### Results for crystals of space group R-3m: elastic constant C13 and isotopically pure lattice thermal conductivity at 300 K

This table holds calculated elastic constant C13 and isotopically pure lattice thermal conductivity at 300 K for 9 crystals of space group R-3m, obtained with PET-OMAD-S in UPET 0.3.1.

```json
[
  {"crystal": "Sc2AlInN4", "C13 (GPa)": 102.29, "lattice thermal conductivity at 300 K, single isotopes (W/(m K))": 8.7},
  {"crystal": "Sc2AlIn2N5", "C13 (GPa)": 92.63, "lattice thermal conductivity at 300 K, single isotopes (W/(m K))": 7.4},
  {"crystal": "ScAl2GaN4", "C13 (GPa)": 84.01, "lattice thermal conductivity at 300 K, single isotopes (W/(m K))": 10.8},
  {"crystal": "MgGeN2", "C13 (GPa)": 36.03, "lattice thermal conductivity at 300 K, single isotopes (W/(m K))": 21.2},
  {"crystal": "RbScS2", "C13 (GPa)": 29.90, "lattice thermal conductivity at 300 K, single isotopes (W/(m K))": 4.3},
  {"crystal": "YTlTe2", "C13 (GPa)": 25.94, "lattice thermal conductivity at 300 K, single isotopes (W/(m K))": 1.1},
  {"crystal": "RbBiS2", "C13 (GPa)": 25.68, "lattice thermal conductivity at 300 K, single isotopes (W/(m K))": 1.9},
  {"crystal": "CsScSe2", "C13 (GPa)": 25.01, "lattice thermal conductivity at 300 K, single isotopes (W/(m K))": 2.4},
  {"crystal": "CsYSe2", "C13 (GPa)": 24.08, "lattice thermal conductivity at 300 K, single isotopes (W/(m K))": 2.6}
]
```

Where the elastic constant C13 was higher, the isotopically pure lattice thermal conductivity at 300 K was usually higher too. YTlTe2 and CsYSe2 went against this. YTlTe2 had the higher elastic constant C13, 25.94 GPa against 24.08 GPa, but its isotopically pure lattice thermal conductivity at 300 K, 1.1 W/(m K), was lower than the 2.6 W/(m K) of CsYSe2. The mean elastic constant C13 was 92.98 GPa for the 3 crystals that contain aluminium, against 27.77 GPa for the rest. The elastic constant C13 ranged from 24.08 GPa for CsYSe2 to 102.29 GPa for Sc2AlInN4.